**Mean nearest-neighbour distance and density of crystals of space group C2/m**

Listed here are 7 crystals of space group C2/m with their mean nearest-neighbour distance and density, calculated at the r2SCAN level using VASP 6.6.1. I obtained the mean atomic mass from the formula, not from the calculations. These calculations say nothing about whether every crystal listed can be made, and some exist only on paper.

<table>
<tr><th>crystal</th><th>mean nearest-neighbour distance (Å)</th><th>mean atomic mass (u)</th><th>density (g/cm³)</th></tr>
<tr><td>CoH4Cl2O2</td><td>1.359</td><td>18</td><td>2.55</td></tr>
<tr><td>Na3Ti2CoO6</td><td>2.078</td><td>27</td><td>4.23</td></tr>
<tr><td>V3MoS8</td><td>2.325</td><td>42</td><td>4.20</td></tr>
<tr><td>ZrHfTi2N4</td><td>2.177</td><td>53</td><td>8.17</td></tr>
<tr><td>TlCu7O4</td><td>1.901</td><td>59</td><td>6.80</td></tr>
<tr><td>Pb4TeSe2S</td><td>3.072</td><td>143</td><td>7.93</td></tr>
<tr><td>Hf4ZnPt</td><td>2.865</td><td>162</td><td>13.98</td></tr>
</table>

Pb4TeSe2S has the largest mean nearest-neighbour distance in the table, at 3.072 Å, while CoH4Cl2O2 has the smallest, at 1.359 Å. A larger mean nearest-neighbour distance usually goes together with a higher mean atomic mass in this table. Compared with TlCu7O4, V3MoS8 has a larger mean nearest-neighbour distance, 2.325 Å against 1.901 Å. Its mean atomic mass, however, is lower: 42 u for V3MoS8 and 59 u for TlCu7O4.